# Band gap and electron affinity of sheets that contain hafnium

For 12 sheets that contain hafnium, band gap and electron affinity were calculated with PBE using CP2K 2026.2. The results are listed below. Structural relaxation was done separately, with PBE+D3(BJ), before these runs.

```
crystal,form,band gap (eV),electron affinity (eV)
HfIN,2 layers,1.0,4.03
HfCdCl6,single layer,3.7,4.31
HfSe2,4 layers,0.4,5.05
ZrHfSe4,2 layers,0.3,5.22
ZrHf3Se7S,2 layers,0.4,5.25
ZrHf2SeS5,single layer,1.0,5.30
HfS2,3 layers,1.2,5.30
ZrHfS4,2 layers,1.1,5.39
HfSn2Se6,single layer,0.4,5.57
Hf3TiS8,2 layers,0.7,5.66
HfSn2S6,2 layers,0.9,5.87
Hf2TiSnS8,single layer,0.7,5.93
```

Of all entries, HfCdCl6 shows the largest band gap and ZrHfSe4 the smallest: 3.7 eV against 0.3 eV. Electron affinity does not follow band gap in any clear way across this table. The 5 crystals that contain selenium have a mean band gap of 0.5 eV. The others average 1.3 eV.